Sheets that contain lead: energy above the bulk and layer spacing

Values of energy above the bulk and layer spacing are given for 8 sheets that contain lead. All were calculated with rVV10 in the unnamed code.

```
crystal,form,energy above the bulk (J/m²),layer spacing (Å)
PbBr2,2 layers,0.24,6.2881
SiPbTeC,2 layers,0.27,8.3326
PbAs2Te2Se2,2 layers,0.43,13.4575
ZnPbO2,4 layers,0.66,4.3250
PbO,3 layers,0.46,5.0521
PbSnS2,5 layers,0.66,5.9378
Si6GeSn2PbC6,2 layers,0.43,14.6889
SnPb3O4,2 layers,0.52,5.1046
```

For the 3 entries that contain oxygen, the mean energy above the bulk is 0.55 J/m², compared with 0.41 J/m² for all other entries. The table shows a tendency for the energy above the bulk to be lower in crystals whose layer spacing is larger. Against the trend, Si6GeSn2PbC6, although its layer spacing (14.6889 Å) is larger than that of PbBr2 (6.2881 Å), has an energy above the bulk of 0.43 J/m², which is higher than the 0.24 J/m² of PbBr2.